Here we summarize SevenNet-0 calculations in SevenNet of the density, volume per atom and formation energy for 10 crystals that contain oxygen.

| crystal | density (g/cm³) | volume per atom (Å³) | formation energy (eV/atom) |
|---|---|---|---|
| La4SnPb3O4 (I4mm) | 7.6 | 24.87 | -2.1823 |
| SrLa2SnO6 (P2_1/c) | 6.0 | 16.06 | -2.7353 |
| BaZrSnPbO6 (P4mm) | 7.3 | 14.84 | -2.3399 |
| Ba2SrHf3O9 (Cmmm) | 7.9 | 14.62 | -3.4140 |
| TaAuO4 (P2/c) | 9.0 | 13.66 | -1.5620 |
| YScTaNbO8 (P2) | 5.9 | 12.65 | -3.1670 |
| HfTi2NbO8 (Pmmm) | 5.9 | 11.61 | -3.0210 |
| Zr3TiO8 (Amm2) | 5.5 | 11.39 | -3.2144 |
| Sc2TiAlO6 (Fm-3m) | 4.1 | 10.53 | -2.8580 |
| ZrTi2O6 (Immm) | 5.2 | 10.05 | -2.9942 |

There is a tendency for the density and the volume per atom to rise together, so a higher density usually comes with a larger volume per atom. The trend does not hold for TaAuO4 and SrLa2SnO6. With 9.0 g/cm³ against 6.0 g/cm³, TaAuO4 has the higher density, and still its volume per atom, at 13.66 Å³, is smaller than that of SrLa2SnO6, at 16.06 Å³. Density is the mean atomic mass divided by the volume per atom. With the mass in u and the volume in Å³, multiplying by 1.6605 gives g/cm³. The density spans from 4.1 g/cm³ for Sc2TiAlO6 to 9.0 g/cm³ for TaAuO4.